This table holds mean nearest-neighbour distance and density of states near the Fermi level of 6 films with (110) faces, each computed with PBEsol using VASP.

```
crystal	crystal structure	film	mean nearest-neighbour distance (Å)	DOS within 0.2 eV of the Fermi level (states/eV per atom)
Ca2CdHg(110)	–	10 Å, Cd at the surface	3.1736	0.77
LaYMg2Ag4(110)	–	10 Å, Y at the surface	2.9045	0.76
ZrAuPd(110)	–	10 Å, Pd at the surface	2.7220	0.56
AlIn2Pd3(110)	–	14 Å, Al at the surface	2.7047	0.39
Zr3AlSi2(110)	–	10 Å, Al at the surface	2.7017	0.66
HfSi(110)	NiAs type	9.7 Å	2.6487	0.34
```

Crystals with a higher density of states near the Fermi level mostly have a larger mean nearest-neighbour distance. The comparison between Zr3AlSi2(110) and ZrAuPd(110) breaks the pattern. The density of states near the Fermi level is 0.66 states/eV per atom for Zr3AlSi2(110) and 0.56 states/eV per atom for ZrAuPd(110), but the mean nearest-neighbour distance of Zr3AlSi2(110), 2.7017 Å, is smaller than the 2.7220 Å found for ZrAuPd(110). The mean nearest-neighbour distance is largest for Ca2CdHg(110) and smallest for HfSi(110), at 3.1736 Å and 2.6487 Å.